The 8 crystals of two elements in this table are compared by Fermi velocity, degree of spin polarisation near the Fermi level and maximum atomic spin moment. The calculations used LDA and were run in SIESTA. All calculations used structures previously relaxed with PBE.

```json
[
  {"crystal": "Fe3Co", "structure": "Cmmm", "mean Fermi velocity (×10⁵ m/s)": 3.183, "degree of spin polarisation (%)": 16.45, "max. spin moment of an atom (μB)": 2.49},
  {"crystal": "CoRu", "structure": "Cmmm", "mean Fermi velocity (×10⁵ m/s)": 2.959, "degree of spin polarisation (%)": 22.66, "max. spin moment of an atom (μB)": 1.55},
  {"crystal": "FeRu", "structure": "Cmmm", "mean Fermi velocity (×10⁵ m/s)": 3.415, "degree of spin polarisation (%)": 1.51, "max. spin moment of an atom (μB)": 2.63},
  {"crystal": "FeCo", "structure": "Cmmm", "mean Fermi velocity (×10⁵ m/s)": 3.317, "degree of spin polarisation (%)": 65.89, "max. spin moment of an atom (μB)": 2.58},
  {"crystal": "FePt3", "structure": "C2/m", "mean Fermi velocity (×10⁵ m/s)": 3.274, "degree of spin polarisation (%)": 27.31, "max. spin moment of an atom (μB)": 3.12},
  {"crystal": "FeCo3", "structure": "C2/m", "mean Fermi velocity (×10⁵ m/s)": 2.811, "degree of spin polarisation (%)": 56.01, "max. spin moment of an atom (μB)": 2.55},
  {"crystal": "CrSi", "structure": "P6_3/mmc", "mean Fermi velocity (×10⁵ m/s)": 2.077, "degree of spin polarisation (%)": 37.08, "max. spin moment of an atom (μB)": 1.93},
  {"crystal": "NiPd", "structure": "P4/mmm", "mean Fermi velocity (×10⁵ m/s)": 2.616, "degree of spin polarisation (%)": 74.77, "max. spin moment of an atom (μB)": 0.74}
]
```

Crystals with a higher Fermi velocity tend to have a larger maximum atomic spin moment. The tendency does not hold for Fe3Co and FeCo3. The Fermi velocity of Fe3Co, 3.183 ×10⁵ m/s, is higher than that of FeCo3, 2.811 ×10⁵ m/s, but its maximum atomic spin moment, 2.49 μB, is smaller than the 2.55 μB of FeCo3. The Fermi velocity is highest for FeRu (3.415 ×10⁵ m/s) and lowest for CrSi (2.077 ×10⁵ m/s).